This step of the workflow collects the static permittivity, electronic permittivity and density of 7 crystals that contain oxygen, each calculated with r2SCAN using the unnamed code.

```
crystal,structure,static relative permittivity,electronic relative permittivity,density (g/cm³)
MgZn4O5,Imm2,8,3.974,5.149
HfZn2SnO6,R3,17,4.304,7.627
MgZn4S4O,Imm2,9,5.025,3.964
Mg2Zn2SiSnO8,Imm2,12,3.628,5.126
SrCu2O2,I4_1/amd,14,5.559,5.614
Ca2PH3O6,P-62m,12,2.982,2.793
CsBe2BO3F2,R32,5,2.237,3.356
```

The two ends of the density column are HfZn2SnO6, whose value of 7.627 g/cm³ is the highest, and Ca2PH3O6, whose value of 2.793 g/cm³ is the lowest. Across most of the table, the crystals with a higher density are also the ones with a higher electronic permittivity. This does not hold for MgZn4O5 and MgZn4S4O. Although MgZn4O5 has the higher density of the two (5.149 g/cm³ against 3.964 g/cm³), its electronic permittivity is lower, at 3.974 against 5.025. The 4 crystals that contain zinc have a mean density of 5.466 g/cm³, against 3.921 g/cm³ for the rest.